### Point defects in crystals that contain arsenic, calculated distance to the site's neighbours and change in volume per atom

Listed below are 14 point defects in crystals that contain arsenic with their distance to the site's neighbours and change in volume per atom, as computed with MACE-MPA-0 in MACE.

| crystal | crystal structure | defect | mean distance to neighbours (Å) | change in volume (%) |
|---|---|---|---|---|
| Al5SbAs4 | R3m | C-doped, cell of 30 atoms | 2.02 | -3.1 |
| Al3InAs4 | P-43m | S-doped, cell of 32 atoms | 2.53 | -1.3 |
| Al3SbAsP | P3m1 | 8.33% Si | 2.50 | -0.8 |
| YAlAsP | Pmm2 | 10% Si | 2.34 | -0.6 |
| Ga4As3P | R3m | 25% Zn | 2.46 | -0.2 |
| Ga2AsP | Cm | 12.5% S | 2.49 | 0.1 |
| Ga2InSb2As | I-4m2 | Sn-doped, cell of 30 atoms | 2.84 | 0.2 |
| Al2SbAs | P-4m2 | 12.5% Sn | 2.66 | 0.3 |
| Ga4AsP3 | Cm | 16.7% Si | 2.37 | 1.2 |
| GaAlAs2 | Cm | Te-doped, cell of 24 atoms | 2.69 | 1.4 |
| V2Al3As3 | R32 | 16.7% Mg | 2.94 | 2.5 |
| SnAs | rock salt | 12.5% Sb | 2.97 | 3.0 |
| AlGa3As2P2 | Pmm2 | 16.7% Cd | 2.61 | 3.4 |
| Li2MnCoAs2 | P-4m2 | 25% Sn | 2.69 | 5.0 |

In general, the change in volume per atom is larger where the distance to the site's neighbours is larger. Contrary to this tendency, the change in volume per atom of S-doped Al3InAs4 (-1.3 %) is smaller than that of Ga4AsP3 with 16.7% Si (1.2 %), even though the distance to the site's neighbours of S-doped Al3InAs4 (2.53 Å) is larger than that of Ga4AsP3 with 16.7% Si (2.37 Å). Al2SbAs with 12.5% Sn and Li2MnCoAs2 with 25% Sn have nearly the same distance to the site's neighbours (2.66 Å and 2.69 Å) but clearly different values of change in volume per atom (0.3 % and 5.0 %).